**Exercise: distance to the site's neighbours and density of states near the Fermi level across point defects in crystals that contain sulfur**

The table below lists the calculated distance to the site's neighbours and density of states near the Fermi level of 7 point defects in crystals that contain sulfur, obtained with PBEsol in the unnamed plane-wave code.

<table>
<tr><th>crystal</th><th>crystal structure</th><th>defect</th><th>mean distance to neighbours (Å)</th><th>DOS within 0.4 eV of the Fermi level (states/eV per atom)</th></tr>
<tr><td>V5S4</td><td>I4/m</td><td>C-doped, cell of 27 atoms</td><td>2.15</td><td>0.62</td></tr>
<tr><td>VS2</td><td>–</td><td>Bi-doped, sheet, cell of 36 atoms</td><td>2.60</td><td>0.56</td></tr>
<tr><td>HfNbTe2SeS</td><td>–</td><td>As-doped, sheet, cell of 36 atoms</td><td>2.59</td><td>0.46</td></tr>
<tr><td>BaMo6S8</td><td>R-3</td><td>16.7% Bi</td><td>3.16</td><td>0.44</td></tr>
<tr><td>NbWS4</td><td>–</td><td>V-doped, sheet, cell of 36 atoms</td><td>2.35</td><td>0.44</td></tr>
<tr><td>ZrHf2Nb2S10</td><td>–</td><td>5% Sb, sheet</td><td>2.95</td><td>0.30</td></tr>
<tr><td>MnCu2SnS4</td><td>I-42m</td><td>Ni-doped, cell of 32 atoms</td><td>2.19</td><td>0.27</td></tr>
</table>

Plotted against each other, density of states near the Fermi level and distance to the site's neighbours would show no clear trend in this table.